# Mean nearest-neighbour distance, density and maximum zone-centre phonon frequency without LO shift calculated for crystals of three elements

This table records the calculated mean nearest-neighbour distance, density and maximum zone-centre phonon frequency without LO shift for 9 crystals of three elements. All calculations were done with rVV10 in the unnamed code.

```
crystal    structure  mean nearest-neighbour distance (Å)  density (g/cm³)  max. phonon at Γ, no LO shift (cm⁻¹)
VClO            Pmmn                                2.095             3.45                                588.15
ZnPb3O4       P4/mmm                                2.221             8.88                                506.98
CrSBr           Pmmn                                2.451             4.03                                341.11
TiSeS           P3m1                                2.485             4.17                                337.85
TiPBr          P-6m2                                2.534             3.74                                420.12
WTeS            P3m1                                2.590             8.47                                336.56
MgSnS2        P4/mmm                                2.810             3.87                                167.04
Zr2TiTe6        C2/m                                2.871             6.07                                223.87
Ga2Sn2Te5      P-3m1                                2.976             6.06                                149.88
```

The mean nearest-neighbour distance and the maximum zone-centre phonon frequency without LO shift mostly ran in opposite directions: crystals with a larger mean nearest-neighbour distance generally showed a lower maximum zone-centre phonon frequency without LO shift. The tendency did not hold for TiPBr and CrSBr. Although the mean nearest-neighbour distance of TiPBr was larger (2.534 Å, compared with 2.451 Å), its maximum zone-centre phonon frequency without LO shift came out higher (420.12 cm⁻¹, compared with 341.11 cm⁻¹).